Calculated maximum atomic spin moment and degree of spin polarisation near the Fermi level for crystals of four elements

Below you find the maximum atomic spin moment and degree of spin polarisation near the Fermi level of 10 crystals of four elements. None of these values were measured. They were calculated with r2SCAN in VASP. The structures used here were not relaxed with the same method. They were relaxed beforehand with PBE. One column is different from the others. The mean atomic mass comes from the formula, not from the calculations. Calculations like these cannot tell us whether every one of these crystals can be made. Some of them exist only on paper.

```
crystal             max. spin moment of an atom (μB)  mean atomic mass (u)  degree of spin polarisation (%)
SrCoCO2 (P4/mmm)                                1.12                  38.1                             30.2
AlCoCuPt (P4mm)                                 1.40                  86.1                             39.1
Cr2FeAuO4 (C2/m)                                3.18                  52.6                             37.3
Al2CoCuRu2 (Cmmm)                               1.67                  63.1                             30.8
Mn6PdRuN2 (P4/mmm)                              3.59                  56.5                             23.2
ZnCuSn2O6 (R3)                                  0.65                  46.2                             99.9
TiCrMoN3 (P3m1)                                 2.63                  39.6                             23.7
CoIrBi2O6 (P4mm)                                2.67                  76.5                             84.8
NbFePb2O6 (P4/mmm)                              4.07                  65.9                             57.5
Ti2W2C3N (Fmm2)                                 0.40                  64.2                              9.9
```

Which crystal has the largest maximum atomic spin moment? The answer is NbFePb2O6, with 4.07 μB. The smallest maximum atomic spin moment is found for Ti2W2C3N, with 0.40 μB. Does the maximum atomic spin moment depend on the mean atomic mass here? The table gives no clear sign of it. The table contains 3 crystals that contain copper. For these, the mean maximum atomic spin moment comes to 1.24 μB. For all others it comes to 2.52 μB.